Using MACE-MPA-0 in MACE, the bulk modulus and shear modulus were calculated for 13 crystals of space group P1, and these values make up the table below. The column for mean atomic mass follows from the formula alone and is therefore not a calculated result.

```
crystal	bulk modulus (GPa)	mean atomic mass (u)	shear modulus (GPa)
Hf2NbWO8	167.71	63	65
RbK3Sn2I12	8.43	109	2
AlGa7C2O8	80.71	37	42
GaBiSb2Se6	12.75	100	6
La8Se7SO4	65.45	88	29
Co2NiCu3Ir2	196.25	94	79
Mg4SiGe3N8	132.94	28	61
Al3GaIn2N6	165.96	39	90
Al2Ga4AsP5	84.50	47	42
ScAlB2N4	128.88	19	49
AlInSO2	64.26	41	35
K4Zn3CdO6	58.20	40	24
ZrHf2SnO8	190.12	58	83
```

In most cases, the crystals with a higher bulk modulus are also the ones whose shear modulus is higher, so the two properties tend to rise together. An example that breaks the trend is Co2NiCu3Ir2, whose bulk modulus of 196.25 GPa is higher than the 165.96 GPa of Al3GaIn2N6, but whose shear modulus of 79 GPa is lower than the 90 GPa of Al3GaIn2N6.

These calculations cannot tell whether every one of these crystals can be produced, and some of them are known only as hypothetical structures.